Crystals of space group F-43m that contain oxygen: lattice parameter a and density

Listed below are the lattice parameter a and density of 13 crystals of space group F-43m that contain oxygen, as calculated with PBE in VASP 6.6.1.

| crystal | a (Å) | density (g/cm³) |
|---|---|---|
| MgAl4CdO8 | 8.33 | 4.3 |
| FeNi4GeO8 | 8.32 | 5.7 |
| RbSrLaWO6 | 8.64 | 6.1 |
| BaSiSO6 | 7.32 | 5.0 |
| GeSnO4 | 8.45 | 2.8 |
| BaLiLaTeO6 | 8.07 | 6.4 |
| CaNdTaZnO6 | 7.99 | 6.9 |
| SrCaTiFeO6 | 7.67 | 4.8 |
| CaCdCo4O8 | 8.47 | 5.6 |
| LaTlCdMoO6 | 8.32 | 7.5 |
| LaHfAlPbO6 | 7.95 | 8.6 |
| BaSrTbTaO6 | 8.51 | 7.1 |
| EuHfTiPbO6 | 8.09 | 8.6 |

Sorting the entries by density does not put them in any recognisable order of lattice parameter a. A mean density of 7.2 g/cm³ is found for the 4 crystals that contain lanthanum, and one of 5.6 g/cm³ for all others. Whether every crystal listed here can actually be made is not something these calculations show, and some are known only on paper.